## Values of mean nearest-neighbour distance and formation energy in crystals of space group Amm2

Below are calculated mean nearest-neighbour distance and formation energy for 6 crystals of space group Amm2. The values come from PBEsol calculations run in the unnamed code.

```
crystal,mean nearest-neighbour distance (Å),formation energy (eV/atom)
GaAl3N4,1.88,-1.20
LiZr2FeO6,1.94,-2.38
V6BC3,2.07,-0.56
GaCu4Ag2Sn,2.59,0.00
In8Ge2Sb4SeS,2.68,-0.11
Mg14AlGa,3.06,-0.01
```

In the table, LiZr2FeO6 has the lowest formation energy, -2.38 eV/atom, and GaCu4Ag2Sn the highest, 0.00 eV/atom. Across the table, formation energy and mean nearest-neighbour distance largely rise together. The trend does not hold for GaAl3N4 compared with LiZr2FeO6. With a formation energy of -1.20 eV/atom against -2.38 eV/atom, GaAl3N4 still has the smaller mean nearest-neighbour distance, 1.88 Å against 1.94 Å.